Results for crystals that contain silicon: densities of states near the Fermi level

The following values of densities of states near the Fermi level were obtained from PBEsol calculations in GPAW 26.7.0 for 6 crystals that contain silicon. Before these calculations, the structures were relaxed with PBE. The mean atomic mass is given by the formula of each crystal and does not come from the calculations.

```
crystal	DOS within 0.2 eV of the Fermi level (states/eV per atom)	mean atomic mass (u)
HfTi3Si4 (Pm)	0.303	54.3
HfTiSi4 (Amm2)	0.239	56.4
CoNi2PtSi4 (Pm)	0.287	60.5
SiGe4Sn3 (Amm2)	0.091	84.3
SiGe2Pb (P-4m2)	0.115	95.1
Ru4SiPb (P-6m2)	1.460	106.6
```

No clear connection between the density of states near the Fermi level and the mean atomic mass can be seen among these crystals.